# Crystals of space group I-4 and their calculated band gap and effective electron mass

The entries in the table are the band gap and effective electron mass of 7 crystals of space group I-4, computed with PBE in CP2K. The geometries entering these calculations come from an earlier relaxation with PBEsol. Unlike the other columns, the mean atomic mass needs no calculation. It is fixed by the formula alone.

| crystal | mean atomic mass (u) | band gap (eV) | electron mass (mₑ) |
|---|---|---|---|
| NaLiIn2Se4 | 71.93 | 1.6 | 0.21 |
| BaMgWMoO8 | 47.45 | 3.3 | 1.58 |
| LiAuRe2O8 | 58.69 | 1.2 | 0.76 |
| Zn4SiGeO8 | 35.02 | 2.4 | 0.30 |
| BaSrWMoO8 | 52.73 | 4.1 | 2.28 |
| HfSiSn2O8 | 47.67 | 2.3 | 0.33 |
| Al4As3PO16 | 25.82 | 4.4 | 0.65 |

The largest band gap in the table belongs to Al4As3PO16 (4.4 eV), the smallest to LiAuRe2O8 (1.2 eV). As a rule, though not always, a crystal with a higher mean atomic mass has a smaller band gap. An exception is found in BaSrWMoO8 and Zn4SiGeO8, where the crystal with the higher mean atomic mass, BaSrWMoO8 (52.73 u against 35.02 u), has the larger band gap, 4.1 eV against 2.4 eV.